Values of surface energy and mean nearest-neighbour distance calculated for films with (010) faces that contain silicon

The 9 films with (010) faces that contain silicon in the table were treated with SevenNet-l3i5 in SevenNet 0.13.0, and their surface energy and mean nearest-neighbour distance are given as calculated.

| crystal | crystal structure | film | surface energy (J/m²) | mean nearest-neighbour distance (Å) |
|---|---|---|---|---|
| ZrPtSi(010) | Pnma | 5.9 Å | 1.78 | 2.5398 |
| HfPdSi(010) | Pnma | 5.8 Å | 1.87 | 2.5270 |
| Ni2Pd3PtSi3(010) | Amm2 | 21.1 Å | 1.55 | 2.3698 |
| NiPdSi2(010) | Pmn2_1 | 16.1 Å | 1.25 | 2.3522 |
| Co4SiGe3(010) | Cm | 9.1 Å | 1.49 | 2.3357 |
| CoNiSiGe(010) | P2_1/m | 6.5 Å | 1.45 | 2.2464 |
| Si2N2O(010) | Cmc2_1 | 11.1 Å | 2.08 | 1.6583 |
| SiGeO4(010) | Pc | 15.3 Å | 1.60 | 1.6494 |
| SiO2(010) | Pna2_1 | 7.1 Å | 1.89 | 1.5906 |

- Si2N2O(010) has the highest surface energy in the table, at 2.08 J/m², and NiPdSi2(010) the lowest, at 1.25 J/m².
- The surface energy and the mean nearest-neighbour distance show no clear relation in this table.
- Although the surface energy is almost equal for the two crystals (1.87 J/m² for HfPdSi(010), 1.89 J/m² for SiO2(010)), they differ clearly in mean nearest-neighbour distance (2.5270 Å against 1.5906 Å).
- Splitting the table into the 3 crystals that contain nickel and the rest gives a mean surface energy of 1.42 J/m² for the first group and 1.79 J/m² for the second.